This table gives the lattice parameter c, longitudinal speed of sound and mean nearest-neighbour distance of 9 crystals of space group R-3m that contain boron. All values were calculated with PBEsol using GPAW 26.7.0.

```
crystal	c (Å)	longitudinal speed of sound (km/s)	mean nearest-neighbour distance (Å)
ScTi2B6	9.85	11.6	1.97
Sc2TiB6	10.15	11.4	1.99
Mg2HfB6	10.44	8.4	2.01
Y2HfB6	11.05	8.1	2.09
MgHf2B6	10.43	7.7	2.03
LuHf2B6	10.53	7.1	2.05
Lu2HfB6	10.72	6.9	2.06
Ta2WB6	9.93	6.7	1.96
TaW2B6	9.86	6.4	1.94
```

I obtain the highest longitudinal speed of sound for ScTi2B6, with 11.6 km/s, and the lowest for TaW2B6, with 6.4 km/s. The longitudinal speed of sound and the mean nearest-neighbour distance do not appear to be related in any clear way here.